# Young's modulus, bulk modulus and mean nearest-neighbour distance of crystals that contain antimony

The table below lists 11 crystals that contain antimony with their Young's modulus, bulk modulus and mean nearest-neighbour distance, all calculated with MACE-MPA-0 in MACE.

```
crystal        structure  Young's modulus (GPa)  bulk modulus (GPa)  mean nearest-neighbour distance (Å)
BiSb6As              R3m                     33                  33                                 2.87
Ga5Sb4P             Imm2                     71                  52                                 2.56
AlGa3Sb2As2          R3m                     67                  52                                 2.55
Gd4BiSbO4         P4/mmm                     86                  73                                 2.52
Bi4SbBrO4           C2/m                     73                  67                                 2.51
Al2GaSb3As4P2         Cm                     55                  53                                 2.51
Bi4SbIO4            C2/m                     67                  50                                 2.51
Al4SbAs2P             Pm                     89                  76                                 2.45
Ga2B2Sb3As            Pm                     86                  70                                 2.29
Nb5SbO6           I4/mmm                    155                 175                                 2.12
TaSbO4              Cmmm                    141                 151                                 2.05
```

There is a general tendency for the bulk modulus to be lower in crystals whose mean nearest-neighbour distance is larger. An exception appears with Gd4BiSbO4 and Bi4SbBrO4. The bulk modulus of Gd4BiSbO4 is higher (73 GPa, against 67 GPa for Bi4SbBrO4), even though Gd4BiSbO4 has the larger mean nearest-neighbour distance (2.52 Å, against 2.51 Å). The mean nearest-neighbour distance ranges from 2.05 Å for TaSbO4 up to 2.87 Å for BiSb6As.